**Crystals that contain indium: band gap, mean nearest-neighbour distance, density and formation energy**

The table below lists band gap, mean nearest-neighbour distance, density and formation energy for 9 crystals that contain indium, calculated with r2SCAN in VASP 6.6.1.

```
crystal,structure,band gap (eV),mean nearest-neighbour distance (Å),density (g/cm³),formation energy (eV/atom)
In6SbAs4P,Pm,0.0,2.631,5.427,-0.345
InAuSn,P4/nmm,0.0,2.873,9.734,-0.185
InAg3Au3Sn,P-6m2,0.0,2.924,12.728,-0.057
InAgSn,P3m1,0.0,2.890,8.043,0.087
LiIn3Sb2Te2,P-4m2,0.6,2.800,5.155,-0.511
In2CdS4,Aem2,1.7,2.465,4.262,-0.759
GaInCdS4,P222,2.0,2.356,4.138,-0.801
GaInO3,R32,2.3,2.031,6.884,-1.934
LuInO3,R-3,3.3,2.152,8.442,-2.841
```

Values of formation energy range from -2.841 eV/atom for LuInO3 to 0.087 eV/atom for InAgSn. Band gap and formation energy tend to move in opposite directions: where band gap is larger, formation energy is usually lower. Of the crystals, 3 contain tin. Their formation energy averages -0.052 eV/atom, against -1.199 eV/atom for the remainder.